### Computed effective electron mass, lattice parameter a, elastic constant C33 and elastic constant C44 for crystals of space group P-3m1 that contain fluorine

Calculated values of the effective electron mass, lattice parameter a, elastic constant C33 and elastic constant C44 for 6 crystals of space group P-3m1 that contain fluorine are summarized below. The calculations used PBEsol as implemented in the unnamed code.

```
crystal,electron mass (mₑ),a (Å),C33 (GPa),C44 (GPa)
SrCd2F6,0.50,3.9099,132.5,40.02
SrCa2F6,0.54,3.9208,126.0,45.34
Ca2PbF6,0.73,3.9507,123.6,40.36
BaCa2F6,0.52,4.0274,121.5,39.30
Ba2SrF6,0.49,4.2571,102.4,28.70
Cs5RbF6,0.41,4.1674,36.8,14.64
```

In general, the elastic constant C44 is higher where the effective electron mass is larger, with some exceptions. Ca2PbF6 runs against this trend. Its effective electron mass is larger than that of SrCa2F6 (0.73 mₑ against 0.54 mₑ), yet its elastic constant C44 is lower (40.36 GPa against 45.34 GPa). The largest effective electron mass in the table belongs to Ca2PbF6 (0.73 mₑ), and the smallest to Cs5RbF6 (0.41 mₑ).